### Volume per atom, band gap and density across crystals of space group R3 that contain oxygen

The table below has 15 crystals of space group R3 that contain oxygen in it. The columns are volume per atom, band gap and density. None of it is measured. It all comes from r2SCAN+rVV10 runs in the unnamed code.

| crystal | volume per atom (Å³) | band gap (eV) | density (g/cm³) |
|---|---|---|---|
| LaAl2GaO6 | 10.3 | 4.75 | 5.76 |
| AlGa3O6 | 9.3 | 4.23 | 5.94 |
| HfTiZn2O6 | 10.8 | 3.49 | 6.99 |
| TiZn2SnO6 | 10.8 | 3.18 | 6.06 |
| TiZn2GeO6 | 9.8 | 3.03 | 5.90 |
| AlGaIn2O6 | 10.5 | 2.88 | 6.68 |
| KNaTaNbO6 | 12.4 | 2.74 | 5.77 |
| LaGaIn2O6 | 12.5 | 2.62 | 7.10 |
| NiIClO8 | 13.7 | 2.05 | 3.86 |
| SnSb2O6 | 14.5 | 1.84 | 5.83 |
| LaScFeBiO6 | 12.8 | 1.83 | 7.09 |
| Mg2Zn3CdO6 | 12.3 | 1.72 | 5.08 |
| PtIClO8 | 14.3 | 0.47 | 5.14 |
| Mg2CdHg3O6 | 15.0 | 0.00 | 7.94 |
| PdIClO8 | 14.2 | 0.00 | 4.21 |

Now compare the volume per atom with the band gap. A larger volume per atom mostly comes with a smaller band gap. The trend isn't perfect. Compare NiIClO8 with Mg2Zn3CdO6. Volume per atom: 13.7 Å³ and 12.3 Å³. Band gap: 2.05 eV and 1.72 eV. So NiIClO8 has the larger volume per atom, but its band gap is larger. Same thing with HfTiZn2O6 and TiZn2GeO6. Look at volume per atom first. HfTiZn2O6 is at 10.8 Å³ and TiZn2GeO6 is at 9.8 Å³, so HfTiZn2O6 has the larger volume per atom. Now band gap. HfTiZn2O6 is at 3.49 eV and TiZn2GeO6 is at 3.03 eV. So the band gap of HfTiZn2O6 is larger.

A caveat. Not all of these crystals may be makeable. This kind of calculation does not say. Some are known only on paper.